This table holds effective hole mass, minimum direct gap and effective electron mass of 6 crystals of space group P3m1. Each value is an LDA result from SIESTA. Before these calculations, all structures had been relaxed with rev-vdW-DF2.

| crystal | hole mass (mₑ) | minimum direct gap (eV) | electron mass (mₑ) |
|---|---|---|---|
| ScGe2SbTe5 | 0.12 | 0.398 | 0.42 |
| HfSn2Se4S2 | 0.27 | 0.860 | 0.42 |
| Zr2SeS3 | 0.29 | 0.873 | 0.69 |
| AlB5P2N4 | 0.49 | 0.906 | 0.82 |
| GaB3P2N2 | 0.96 | 0.621 | 0.33 |
| ScGe2SbS5 | 1.29 | 0.829 | 0.77 |

Of all entries, AlB5P2N4 shows the largest effective electron mass (0.82 mₑ) and GaB3P2N2 the smallest (0.33 mₑ). As a rule, where the effective electron mass is larger, the minimum direct gap is larger too. ScGe2SbTe5 and GaB3P2N2 go against this. ScGe2SbTe5 has the larger effective electron mass (0.42 mₑ against 0.33 mₑ), yet its minimum direct gap is smaller: 0.398 eV against 0.621 eV.